Films that contain molybdenum: work function, density of states near the Fermi level and surface energy

For 13 films that contain molybdenum, I calculated work function, density of states near the Fermi level and surface energy with r2SCAN in VASP 6.6.1, and the table collects them.

```
crystal          crystal structure    film  work function (eV)  DOS within 0.2 eV of the Fermi level (states/eV per atom)  surface energy (J/m²)
WMo2(100)                     Fmmm   4.7 Å                4.01                                                        1.3                    3.9
Ti3Al2Mo(10-10)              P-3m1   3.9 Å                4.03                                                        1.2                    2.4
Ti2Mo3(100)                   C2/m  12.7 Å                3.46                                                        1.1                    2.4
NiMo2(101)                  I4/mcm   7.4 Å                4.56                                                        1.0                    2.8
WMo(110)                 CsCl type   8.9 Å                4.73                                                        0.8                    3.3
Ag2Mo3(100)                   C2/m  13.6 Å                4.00                                                        0.6                    2.6
W5Mo(100)                     C2/m  18.9 Å                4.18                                                        0.6                    4.3
AlMoB(001)                    Cmcm   4.6 Å                4.32                                                        0.6                    2.9
MoB2(11-20)                 P6/mmm  13.6 Å                5.26                                                        0.5                    2.2
TiMoC2(10-10)                 R-3m   4.4 Å                4.39                                                        0.4                    3.5
MoSiC2(11-20)                 P3m1   4.6 Å                4.62                                                        0.4                    2.0
MoGeO2(11-20)                 R-3m   8.4 Å                3.72                                                        0.3                    1.0
Ti3MoSi2C6(100)                 C2   9.7 Å                3.91                                                        0.2                    1.6
```

For Ti2Mo3(100) the work function is 3.46 eV, the smallest in the set, whereas MoB2(11-20) reaches 5.26 eV, the largest. No clear trend links surface energy to work function in this set. Mean work function: 3.95 eV for the 4 crystals that contain titanium, 4.38 eV for all the others.